## Calculated bulk modulus and Debye temperature for crystals of three elements

Listed below are 14 crystals of three elements together with their bulk modulus and Debye temperature. The values come from SevenNet-0 calculations performed in SevenNet 0.13.0.

```
crystal                    bulk modulus (GPa)  elastic Debye temperature (K)
Ba3Ru2O7 (I4/mmm)                        98.5                            325
FeCoPd4 (Cm)                            152.2                            255
NaCaO2 (P4/mmm)                          71.7                            477
GaIn3H12 (R-3m)                          20.9                            301
HfGeO4 (C2/m)                           142.5                            352
Hf4C3N (Pm-3m)                          257.5                            479
AlFeCo2 (Heusler)                       185.2                            432
Sr3LaBi2 (Immm)                          24.8                            123
La2BC3 (Amm2)                            88.1                            301
SrSnO3 (cubic perovskite)               137.1                            496
AlGa2As3 (C222_1)                        61.0                            290
ScAl3N4 (Pm-3m)                         300.5                           1010
Ta2VN3 (Amm2)                           317.4                            501
NbSi7C8 (Cm)                            194.9                            779
```

There is a general tendency for the Debye temperature to increase along with the bulk modulus, with some departures from it. One departure concerns FeCoPd4 and NaCaO2. The bulk modulus is 152.2 GPa for FeCoPd4 and 71.7 GPa for NaCaO2, while the Debye temperature is 255 K and 477 K respectively, so the Debye temperature of FeCoPd4 is lower despite the higher bulk modulus. A mean Debye temperature of 663 K is found for the 3 crystals that contain nitrogen, against 376 K for all other entries.